Crystals of space group I-4m2 that contain chlorine compared by density of states near the Fermi level and lattice parameter c

The table lists the density of states near the Fermi level and lattice parameter c of 7 crystals of space group I-4m2 that contain chlorine, calculated with PBE in VASP. Mean atomic masses come from the chemical formulas, not from the calculations.

<table>
<tr><th>crystal</th><th>mean atomic mass (u)</th><th>DOS within 0.2 eV of the Fermi level (states/eV per atom)</th><th>c (Å)</th></tr>
<tr><td>CdNiPCl</td><td>59.4</td><td>0.657</td><td>13.3301</td></tr>
<tr><td>MgCuAsCl</td><td>49.6</td><td>0.437</td><td>12.8072</td></tr>
<tr><td>ZnNiPCl</td><td>47.6</td><td>0.569</td><td>12.7393</td></tr>
<tr><td>MgCuPCl</td><td>38.6</td><td>0.459</td><td>12.3571</td></tr>
<tr><td>MgNiPCl</td><td>37.4</td><td>0.750</td><td>12.1947</td></tr>
<tr><td>CaNiPCl</td><td>41.3</td><td>0.641</td><td>11.2079</td></tr>
<tr><td>MgCuNCl</td><td>34.3</td><td>0.762</td><td>10.2576</td></tr>
</table>

Looking across the table, mean atomic mass and lattice parameter c mostly move together, a higher mean atomic mass usually meaning a larger lattice parameter c. Compare CaNiPCl and MgCuPCl: CaNiPCl has the higher mean atomic mass, 41.3 u against 38.6 u, yet its lattice parameter c of 11.2079 Å is smaller than the 12.3571 Å found for MgCuPCl. The series MgCuNCl 10.2576 Å, MgCuPCl 12.3571 Å, MgCuAsCl 12.8072 Å shows the lattice parameter c going up at each step down the group. In this set, the lattice parameter c is largest for CdNiPCl (13.3301 Å) and smallest for MgCuNCl (10.2576 Å).